**Elastic constant C13, Debye temperature and mean nearest-neighbour distance of crystals of two elements**

The table below lists the elastic constant C13, Debye temperature and mean nearest-neighbour distance of 11 crystals of two elements, all calculated with MACE-MPA-0 in MACE 0.3.16.

| crystal | structure | C13 (GPa) | elastic Debye temperature (K) | mean nearest-neighbour distance (Å) |
|---|---|---|---|---|
| CrB2 | P6_3/mmc | 171.82 | 1067.5 | 1.8629 |
| MnFe2 | I4/mmm | 74.31 | 419.7 | 2.4592 |
| ScPt5 | P6/mmm | 125.00 | 246.8 | 2.7199 |
| SiSn | wurtzite | 42.83 | 271.2 | 2.6079 |
| NbSe | NiAs type | 134.66 | 412.7 | 2.6415 |
| NbN | WC type | 252.70 | 701.2 | 2.2341 |
| GeSe | R3m | 23.64 | 193.6 | 2.6915 |
| Co3Pd | P-6m2 | 104.40 | 433.5 | 2.4869 |
| LaIn6 | P4/nbm | 35.48 | 146.1 | 2.9940 |
| ZnO | wurtzite | 94.09 | 393.1 | 2.0027 |
| Al2Pd | P-62m | 94.61 | 364.9 | 2.6113 |

As a rough guide, the crystals whose Debye temperature is higher are mostly the ones whose mean nearest-neighbour distance is smaller. The tendency does not hold for Co3Pd and ZnO. Although Co3Pd has a higher Debye temperature (433.5 K against 393.1 K), its mean nearest-neighbour distance (2.4869 Å) is larger than that of ZnO (2.0027 Å). NbSe and SiSn go against the trend as well. The Debye temperature of NbSe is higher (412.7 K compared with 271.2 K), but its mean nearest-neighbour distance (2.6415 Å) is larger than that of SiSn (2.6079 Å). The Debye temperature ranges from 146.1 K for LaIn6 up to 1067.5 K for CrB2.